**Computed change in volume per atom and distance to the site's neighbours, point defects in crystals that contain gallium**

Calculated values of change in volume per atom and distance to the site's neighbours follow for 15 point defects in crystals that contain gallium. Method: PBE. Program: GPAW.

| crystal | crystal structure | defect | change in volume (%) | mean distance to neighbours (Å) |
|---|---|---|---|---|
| Ga | Cmce | 25% Pb, +2.4% biaxial strain in the (100) plane | 18.03 | 2.99 |
| GaIn2Sb3 | Pm | 12.5% Pb | 1.76 | 2.97 |
| GaCuTeS | I2_12_12_1 | Cl-doped, cell of 32 atoms | 3.53 | 2.89 |
| Al2Ga2InSb5 | R3m | Te-doped, cell of 30 atoms | 1.03 | 2.87 |
| GaIn5As6 | Pm | Pb-doped, cell of 24 atoms | 1.91 | 2.77 |
| GaSb | wurtzite | 25% Te | 3.27 | 2.75 |
| GaAlP2 | Pmn2_1 | 25% Cd, +1.5% biaxial strain in the (001) plane | 2.17 | 2.54 |
| Al3Ga5As8 | P3m1 | Ge-doped, cell of 48 atoms | 0.71 | 2.53 |
| GaInAs2 | R3m | Ge-doped, cell of 28 atoms | -0.58 | 2.52 |
| BaGa4Cu3 | P4/mmm | 16.7% Co | -1.71 | 2.48 |
| Al4GaSbAs4 | R3m | Ge-doped, cell of 30 atoms | 0.09 | 2.47 |
| GaAlAs2 | Pmn2_1 | Zn-doped, cell of 32 atoms | -0.26 | 2.47 |
| Al5GaAs6 | P3m1 | 20% Si | -0.22 | 2.44 |
| Al3Ga3As4P2 | P3m1 | 16.7% Si | -0.32 | 2.39 |
| GaB2As3 | Imm2 | 10% C | -0.25 | 2.12 |

On the whole, the change in volume per atom is larger where the distance to the site's neighbours is larger. Ge-doped GaInAs2 and Al5GaAs6 with 20% Si are an exception. The distance to the site's neighbours of Ge-doped GaInAs2, 2.52 Å, exceeds that of Al5GaAs6 with 20% Si, 2.44 Å, yet the change in volume per atom of Ge-doped GaInAs2 is smaller: -0.58 % against -0.22 %. At the top of the range in change in volume per atom stands Ga with 25% Pb, with 18.03 %. At the bottom stands BaGa4Cu3 with 16.7% Co, with -1.71 %. For Ga with 25% Pb and GaIn2Sb3 with 12.5% Pb the distance to the site's neighbours is nearly equal, 2.99 Å against 2.97 Å, whilst the change in volume per atom is 18.03 % against 1.76 %.